Point defects in crystals that contain tellurium, computed density of states near the Fermi level and maximum shift of a host atom

Calculated values of density of states near the Fermi level and maximum shift of a host atom for 10 point defects in crystals that contain tellurium follow. Method: PBE. Program: VASP.

| crystal | crystal structure | defect | DOS within 0.4 eV of the Fermi level (states/eV per atom) | max. shift of a host atom (Å) |
|---|---|---|---|---|
| CdSnTeSe | R3m | Se interstitial, cell of 29 atoms | 0.1 | 1.9 |
| CdSn2Te3 | P-3m1 | Cd interstitial, cell of 25 atoms | 0.3 | 1.3 |
| AlInTe2 | R-3m | In interstitial, cell of 29 atoms | 0.3 | 0.5 |
| BiSb3Te6 | Cm | Te vacancy (site 2 of 6), cell of 29 atoms | 0.2 | 0.5 |
| Hf6Ta2TeSe14S | – | Hf vacancy (site 3 of 4), sheet, cell of 23 atoms | 0.3 | 0.4 |
| NiTe2 | CdI2 type | Te-on-Ni antisite, cell of 27 atoms | 0.5 | 0.3 |
| PtTe2 | CdI2 type | Te-on-Pt antisite, cell of 27 atoms | 0.4 | 0.3 |
| ZrMoTe8 | P422 | Te-on-Mo antisite, cell of 40 atoms | 0.3 | 0.3 |
| IrTeSe | R3 | Te vacancy (site 1 of 2), cell of 23 atoms | 0.6 | 0.2 |
| NiPtTe2 | P-3m1 | Te-on-Pt antisite, cell of 36 atoms | 0.6 | 0.2 |

A larger maximum shift of a host atom mostly goes with a lower density of states near the Fermi level in this table. One case against the trend: for the Cd interstitial in CdSn2Te3 the maximum shift of a host atom is 1.3 Å and the density of states near the Fermi level is 0.3 states/eV per atom, for the Te vacancy in BiSb3Te6 the maximum shift of a host atom is 0.5 Å and the density of states near the Fermi level is 0.2 states/eV per atom. The larger maximum shift of a host atom here comes with the higher density of states near the Fermi level.